## Films that contain carbon: density of states near the Fermi level and surface energy

The table lists density of states near the Fermi level and surface energy for 9 films that contain carbon, calculated with PBE in GPAW 26.7.0.

| crystal | crystal structure | film | DOS within 0.2 eV of the Fermi level (states/eV per atom) | surface energy (J/m²) |
|---|---|---|---|---|
| Re2C(10-10) | P6_3/mmc | 7.4 Å | 0.6 | 3.6 |
| Ti4Al2CN(10-10) | P-3m1 | 13.1 Å | 0.7 | 2.5 |
| Ti2SiC(100) | P2_1/m | 4.7 Å | 0.5 | 1.3 |
| HfMoC(11-20) | P3m1 | 6.3 Å | 0.7 | 2.7 |
| Nb2AlC(11-20) | P6_3/mmc | 4.7 Å | 0.5 | 2.5 |
| Zr2CN(11-20) | R-3m | 6.6 Å | 0.5 | 2.9 |
| Nb2C(10-10) | CdI2 type | 10.8 Å | 0.7 | 3.1 |
| HfNbC2(110) | P4/mmm | 6.9 Å | 0.3 | 1.5 |
| CaC2(001) | Cmcm | 11.9 Å | 0.2 | 1.0 |

Across the table, the surface energy ranges from 1.0 J/m² for CaC2(001) to 3.6 J/m² for Re2C(10-10). The table shows a tendency for the surface energy to be higher in crystals whose density of states near the Fermi level is higher. An exception is Ti4Al2CN(10-10): its density of states near the Fermi level is higher than that of Zr2CN(11-20) (0.7 states/eV per atom against 0.5 states/eV per atom), but its surface energy is lower (2.5 J/m² against 2.9 J/m²).